Overview of films that contain nitrogen with calculated mean nearest-neighbour distance and surface energy

Below are 6 films that contain nitrogen, each with its mean nearest-neighbour distance and surface energy as calculated with PET-OMat-S in UPET 0.3.1.

| crystal | crystal structure | film | mean nearest-neighbour distance (Å) | surface energy (J/m²) |
|---|---|---|---|---|
| B2PN(11-20) | P3m1 | 10.1 Å | 1.642 | -0.136 |
| Ga2PN(11-20) | P3m1 | 3.5 Å | 1.962 | 0.242 |
| GaInAsN(11-20) | P3m1 | 3.8 Å | 2.048 | 0.371 |
| ZrNb3C2N2(11-20) | P3m1 | 4.6 Å | 2.055 | 2.545 |
| HfTi5N6(100) | C2/m | 12.9 Å | 2.103 | 1.381 |
| TaNb2N3(010) | Amm2 | 5.9 Å | 2.113 | 2.637 |

In general, the mean nearest-neighbour distance rises with the surface energy, although not in every case. ZrNb3C2N2(11-20) departs from this tendency: its surface energy is higher than that of HfTi5N6(100) (2.545 J/m² against 1.381 J/m²), yet its mean nearest-neighbour distance is smaller (2.055 Å against 2.103 Å). B2PN(11-20) marks the lower end of the surface energy values with -0.136 J/m², and TaNb2N3(010) the upper end with 2.637 J/m².